We ran mBJ in VASP 6.6.1 on 14 crystals that contain beryllium. What came out is the band gaps you see in the table. One thing to know: the crystal structures came from an earlier relaxation with r2SCAN. Everything is calculated except the mean atomic mass. That one you read off the formula.

```
crystal     structure  band gap (eV)  mean atomic mass (u)
BeCdGe2As4        I-4          0.937                 70.80
Be4CdS5           R3m          2.666                 30.88
BeAg2SnS4         I-4          1.821                 58.96
Li2BeSnS4         I-4          3.519                 33.73
BeSiN2          I-42d          5.140                 16.28
BePbS2           P3m1          1.329                 70.08
ZnBeSe2        Pmn2_1          3.417                 58.08
BeSiN2         Pca2_1          6.247                 16.28
BeAl2SiN4       I-42m          4.941                 18.39
BeSiN2         Pna2_1          6.786                 16.28
Zn2BeSeS2       I-4m2          3.755                 47.14
BeCdSeS          Pmm2          2.659                 58.11
BeSiN2           P3m1          4.196                 16.28
BeAl2SiAs4      I-42m          1.869                 48.84
```

The band gap and the mean atomic mass mostly pull in opposite directions. The crystals with the larger band gap tend to have the lower mean atomic mass. The trend isn't perfect. Compare Zn2BeSeS2 with Be4CdS5. Band gap: 3.755 eV and 2.666 eV. Mean atomic mass: 47.14 u and 30.88 u. So Zn2BeSeS2 has the larger band gap, but its mean atomic mass is higher. Split the table. The 5 crystals that contain nitrogen have a mean band gap of 5.462 eV. The others have 2.441 eV.